The table lists the formation energy, Young's modulus, elastic constant C44 and elastic constant C11 of 15 crystals that contain phosphorus, calculated with PET-MAD-S 1.6 in UPET.

| crystal | formation energy (eV/atom) | Young's modulus (GPa) | C44 (GPa) | C11 (GPa) |
|---|---|---|---|---|
| KZrPBr2 (P-6m2) | -1.476 | 32 | 19.5 | 62.32 |
| KTiPBr2 (P-6m2) | -1.287 | 35 | 23.8 | 60.23 |
| In5Sb3PN (R3m) | -0.006 | 37 | 16.2 | 65.61 |
| ScAlP2 (P3m1) | -0.881 | 47 | 8.8 | 103.33 |
| In4As3P (P-43m) | -0.375 | 66 | 34.6 | 78.69 |
| TlSiP (R3m) | 0.148 | 82 | 27.7 | 105.20 |
| Ga6Sb3AsP2 (P3m1) | -0.304 | 91 | 33.5 | 112.02 |
| Si3P4 (P31c) | -0.039 | 95 | 32.5 | 121.29 |
| Al5SbAs3P (R3m) | -0.533 | 95 | 34.2 | 119.92 |
| Ga2CuPS2 (I-4m2) | -0.650 | 98 | 50.3 | 138.80 |
| Ga4InAs3P2 (R3m) | -0.435 | 98 | 34.5 | 123.79 |
| Ga5InP6 (P3m1) | -0.476 | 113 | 40.0 | 142.68 |
| WP (I4_1md) | -0.385 | 294 | 106.7 | 412.43 |
| Sc5PN4 (I4/m) | -1.926 | 309 | 127.2 | 347.35 |
| MoP (WC type) | -0.695 | 333 | 152.5 | 336.00 |

- The highest Young's modulus in the table belongs to MoP (333 GPa), the lowest Young's modulus to KZrPBr2 (32 GPa).
- The elastic constant C11 is usually higher where the Young's modulus is higher.
- The trend does not hold for MoP and WP, among others: MoP has the higher Young's modulus of the two (333 GPa against 294 GPa) but a lower elastic constant C11 (336.00 GPa against 412.43 GPa).

Calculations of this kind do not show whether all of these crystals can be made. Some of them exist only on paper.